The table below covers 16 crystals that contain tin. The formation energy, density and mean nearest-neighbour distance in it were calculated with optB88-vdW, using SIESTA 5.4.2. The mean atomic mass column is just worked out from the formula of each crystal.

```
crystal          structure  formation energy (eV/atom)  density (g/cm³)  mean atomic mass (u)  mean nearest-neighbour distance (Å)
LuAuSn        half-Heusler                      −0.741            11.04                163.55                               2.8829
W2Sn2Te7Se              Pm                      −0.003             7.12                131.44                               2.7509
ReSnSe4               P2/m                      −0.190             7.00                103.47                               2.5889
Ni3Sn2Sb2             C2/m                      −0.080             8.18                 93.86                               2.6098
SnICl                 Pnma                      −1.322             5.16                 93.69                               2.9504
LiMgPtSn             F-43m                      −0.669             8.26                 86.26                               2.8244
TiSnSe4             Pmn2_1                      −0.743             5.25                 80.41                               2.6340
Ge7SnSe8                Cm                      −0.329             4.99                 78.68                               2.6461
PtSnS4                P2/m                      −0.667             5.83                 73.67                               2.4671
GeSn4C3               P3m1                       0.782             6.05                 72.94                               2.2930
SnC                   P3m1                       1.194             6.18                 65.36                               2.0971
GeSnP2               I-42d                       0.148             4.35                 63.32                               2.5149
CdSnO3                C2/m                      −1.520             6.52                 55.82                               2.0963
Ba2TiSnO6            Fm-3m                      −3.009             6.43                 53.72                               2.1861
SiSnP2               I-42d                       0.011             3.82                 52.19                               2.4451
Zn2CdGeSn2O8          C2/m                      −1.611             6.05                 48.66                               2.0859
```

If you sort by mean nearest-neighbour distance, you'll see that the mean atomic mass mostly goes up along with it, so a larger mean nearest-neighbour distance tends to come with a higher mean atomic mass. If you compare SnICl with W2Sn2Te7Se, it goes against the trend. SnICl has the larger mean nearest-neighbour distance (2.9504 Å against 2.7509 Å), and still its mean atomic mass (93.69 u) is lower than that of W2Sn2Te7Se (131.44 u).